This table covers 10 crystals that contain arsenic. Their Poisson's ratio, heat capacity at 300 K and Debye temperature come from LDA calculations run in Quantum ESPRESSO.

```
crystal	structure	Poisson's ratio	isobaric heat capacity at 300 K (J/(K·mol of atoms))	elastic Debye temperature (K)
InAs	zinc blende	0.305	24	239.7
In2AsP	P-4m2	0.300	23	264.9
AlInAs2	P-4m2	0.287	23	299.6
GaInAs2	P-4m2	0.283	24	278.3
Al2AsP	P-4m2	0.273	21	450.2
AlAs	zinc blende	0.270	22	388.0
LaSc3As4	Pm-3m	0.251	24	364.1
GaAs	zinc blende	0.247	23	341.2
ScAs	rock salt	0.247	23	422.9
BAs	zinc blende	0.154	17	687.8
```

InAs has the highest Poisson's ratio, 0.305, while BAs has the lowest, 0.154. Where the Debye temperature is higher, the Poisson's ratio is usually lower. Compare Al2AsP with GaAs: the Debye temperature is 450.2 K against 341.2 K, while the Poisson's ratio is 0.273 against 0.247, so Al2AsP has the higher Poisson's ratio despite the higher Debye temperature.